## Table of mean nearest-neighbour distance, shear modulus and bulk modulus for crystals that contain indium

The following table summarises the mean nearest-neighbour distance, shear modulus and bulk modulus of 7 crystals that contain indium, each calculated with GFN1-xTB as implemented in tblite 0.8.0.

```
crystal         structure  mean nearest-neighbour distance (Å)  shear modulus (GPa)  bulk modulus (GPa)
In3AsP2            C222_1                                 2.59                 21.2                  62
Al3GaIn3P7            R3m                                 2.46                 29.3                  69
In7As2P3N2             Cm                                 2.43                 17.4                  56
Al4GaInP6            P3m1                                 2.41                 33.5                  70
Al6Ga4In2As3P9         P1                                 2.41                 30.6                  69
Al7InAs3P5             Cm                                 2.39                 31.2                  66
YGa6InN8            P-42m                                 2.00                 35.6                  95
```

The mean nearest-neighbour distance ranges from 2.00 Å for YGa6InN8 to 2.59 Å for In3AsP2. In most cases, a larger mean nearest-neighbour distance goes together with a lower shear modulus. The trend does not hold for In3AsP2 and In7As2P3N2. Although In3AsP2 has the larger mean nearest-neighbour distance of the two (2.59 Å against 2.43 Å), its shear modulus is higher than that of In7As2P3N2 (21.2 GPa against 17.4 GPa). The mean nearest-neighbour distance hardly distinguishes In7As2P3N2 (2.43 Å) from Al6Ga4In2As3P9 (2.41 Å), but the shear modulus does: 17.4 GPa against 30.6 GPa.